Using PBE in VASP, we calculated the formation energy, lattice parameter a and lattice parameter b of 11 crystals of space group P2/m that contain carbon, and the results are listed below.

```
crystal       formation energy (eV/atom)   a (Å)  b (Å)
CaIn2C2                             0.84  4.0907   3.55
AlAgB4C4                            0.05  4.7176   2.77
TaNbW2C4                           -0.22  5.4157   3.13
Li3CuB4C4                          -0.26  4.7663   2.76
HfTi2MoC4                          -0.70  5.3981   3.12
Hf2VC3                             -0.72  5.5065   3.19
ZrTaC2                             -0.82  5.6206   3.24
TiTaC2                             -0.83  5.3974   3.12
HfTaC2                             -0.87  5.5814   3.22
Zr3Ti3V2C4N4                       -1.17  5.4012   3.12
Zr5TiV2C4N4                        -1.19  5.5090   3.18
```

A higher formation energy mostly comes with a smaller lattice parameter a in this table, though not in every case. Counterexample: TaNbW2C4, formation energy -0.22 eV/atom, lattice parameter a 5.4157 Å, against TiTaC2, formation energy -0.83 eV/atom, lattice parameter a 5.3974 Å. The formation energy is higher for TaNbW2C4, the lattice parameter a larger. Another pair that does not follow the trend is ZrTaC2 and Zr3Ti3V2C4N4. The higher formation energy belongs to ZrTaC2, -0.82 eV/atom against -1.17 eV/atom, but ZrTaC2 has the larger lattice parameter a, 5.6206 Å against 5.4012 Å. A mean lattice parameter a of 5.5038 Å applies to the 4 crystals that contain tantalum, against 5.0556 Å for all other entries. Moving one element down its group gives the series TiTaC2 5.3974 Å, ZrTaC2 5.6206 Å, HfTaC2 5.5814 Å. Here the lattice parameter a neither rises nor falls steadily. At the top end of the lattice parameter a range sits ZrTaC2 with 5.6206 Å, and at the bottom end sits CaIn2C2 with 4.0907 Å.